Listed below are the calculated elastic constant C12 and Young's modulus of 15 crystals that contain tin. The calculations were done with PBE in GPAW.

| crystal | C12 (GPa) | Young's modulus (GPa) |
|---|---|---|
| Cs4SnS4 (P-43m) | 6.90 | 12.67 |
| NaSnSb (P6_3mc) | 13.97 | 29.65 |
| GeSn2Te2Se (P3m1) | 18.94 | 49.51 |
| Ge2SnTeSe2 (P3m1) | 21.11 | 53.16 |
| SnPb3Te4 (P4/mmm) | 42.44 | 62.00 |
| Sn2TeSe (R-3m) | 21.37 | 70.44 |
| SnPbSe2 (R-3m) | 22.68 | 70.62 |
| Ge4SnC (P3m1) | 43.04 | 84.98 |
| Si3Ge2Sn (P3m1) | 37.28 | 107.19 |
| Sn3N4 (I-43d) | 69.29 | 112.77 |
| Si6GeSn (R3m) | 41.96 | 126.07 |
| Si6GeSn (P-42m) | 49.47 | 126.96 |
| Sc3SnC (Pm-3m) | 41.26 | 195.52 |
| SnC3 (P-4m2) | 46.64 | 314.89 |
| Si3SnC4 (P3m1) | 93.11 | 340.54 |

The elastic constant C12 is highest for Si3SnC4 (93.11 GPa) and lowest for Cs4SnS4 (6.90 GPa). In most cases, a higher elastic constant C12 goes together with a higher Young's modulus.

A comparison of SnPb3Te4 with Si3Ge2Sn runs against this tendency: SnPb3Te4 has a higher elastic constant C12 (42.44 GPa against 37.28 GPa), and yet its Young's modulus, 62.00 GPa, is lower than the 107.19 GPa of Si3Ge2Sn. The tendency is broken again by Ge4SnC and Sc3SnC. For Ge4SnC we find a higher elastic constant C12 than for Sc3SnC, namely 43.04 GPa against 41.26 GPa, and yet a Young's modulus of 84.98 GPa, which is lower than the 195.52 GPa found for Sc3SnC. If the table is split into the 4 crystals that contain carbon and the others, the mean elastic constant C12 is 56.01 GPa for the first group and 31.40 GPa for the second.